# Films with (010) faces: minimum direct gap and electron affinity

We ran PBE0@PBE calculations in GPAW 26.7.0 on 8 films with (010) faces, and what you see in the table are the resulting minimum direct gap and electron affinity. The structures weren't relaxed again. They had been relaxed with PBEsol before.

```
crystal	crystal structure	film	minimum direct gap (eV)	electron affinity (eV)
ZrO2(010)	Pnma	3.4 Å	7.19	1.65
BaCl2(010)	Pnma	9.3 Å	7.07	0.99
Li4TaAlO6(010)	Amm2	15.5 Å	6.18	0.89
MgZnO2(010)	Cm	6.5 Å	4.64	2.93
GaAlN2(010)	Pmc2_1	5.4 Å	4.49	2.76
Ga5SbAs2P2(010)	Cm	4.0 Å	3.06	3.06
GaIn2As2P(010)	Cm	4.2 Å	3.04	3.00
AlInAsP(010)	Pm	6.1 Å	1.79	4.35
```

Among these crystals, AlInAsP(010) has the largest electron affinity, 4.35 eV, while Li4TaAlO6(010) has the smallest, 0.89 eV. There's a tendency here in the other direction. Where the minimum direct gap is larger, the electron affinity is usually smaller.

Against the trend, ZrO2(010) has a larger minimum direct gap than Li4TaAlO6(010), 7.19 eV against 6.18 eV, and an electron affinity that is larger, 1.65 eV against 0.89 eV. The 3 crystals that contain phosphorus have a mean electron affinity of 3.47 eV, and the rest have one of 1.84 eV.